### Formation energy, volume per atom and density across crystals of space group Cmmm

Here are 14 crystals of space group Cmmm, each with its formation energy, volume per atom and density. The numbers come from calculations with revPBE, run in SIESTA.

```
crystal     formation energy (eV/atom)  volume per atom (Å³)  density (g/cm³)
Ti3NiSi8                       -0.2443                 15.94             3.71
MnFeF4                         -2.2575                 13.48             3.83
FeSnF4                         -2.0715                 16.47             4.21
FeNiF4                         -1.8806                 12.52             4.21
Co3NiSi8                       -0.3892                 13.15             4.84
BaSr2Ti3O9                     -3.1150                 12.73             5.22
ZrTi3N4                        -1.7541                 10.50             5.75
GeSnO4                         -1.3723                 11.59             6.10
Y2MgNiAu                       -0.5697                 22.52             6.75
TiTaO4                         -2.8406                 11.58             7.00
TaVO4                          -2.5802                 11.43             7.16
ZrHfCo4Si4                     -0.7376                 13.70             7.49
HfWO4                          -2.4382                 12.39             9.53
CaCu2Pt3                       -0.4594                 17.58            11.85
```

Of all the crystals here, CaCu2Pt3 has the highest density, at 11.85 g/cm³. Ti3NiSi8 has the lowest, at 3.71 g/cm³. The volume per atom and the density do not follow each other in any obvious way. A crystal's density is its mean atomic mass divided by its volume per atom. With mass in u and volume in Å³, a factor of 1.6605 converts the result to g/cm³.